Below you will find energy above the bulk, layer spacing and mean nearest-neighbour distance of 10 sheets that contain tellurium. The numbers come from LDA calculations run in SIESTA.

| crystal | form | energy above the bulk (J/m²) | layer spacing (Å) | mean nearest-neighbour distance (Å) |
|---|---|---|---|---|
| Cu2TeS | 3 layers | 0.7 | 5.480 | 2.360 |
| WTeS | 3 layers | 0.5 | 6.376 | 2.514 |
| ZrTiTe4 | 3 layers | 0.4 | 6.474 | 2.779 |
| GaTe | 2 layers | 0.2 | 8.251 | 2.536 |
| InTe | 2 layers | 0.2 | 8.590 | 2.786 |
| Sc2Te3 | 2 layers | 0.3 | 9.893 | 2.834 |
| SnSb2Te2Se2 | 2 layers | 0.4 | 13.242 | 2.931 |
| MnBi2Te4 | 2 layers | 0.3 | 13.401 | 2.958 |
| ScGeBiTe4 | 2 layers | 0.5 | 13.568 | 2.933 |
| Pt3Te2Se4 | 2 layers | 0.6 | 14.914 | 2.575 |

In most cases a larger mean nearest-neighbour distance goes along with a larger layer spacing. Sc2Te3 and Pt3Te2Se4 are a case where it does not hold. Sc2Te3 has 2.834 Å for mean nearest-neighbour distance and Pt3Te2Se4 has 2.575 Å, yet the layer spacing of Sc2Te3 is smaller, at 9.893 Å against 14.914 Å. For mean nearest-neighbour distance, the range runs from 2.360 Å for Cu2TeS up to 2.958 Å for MnBi2Te4.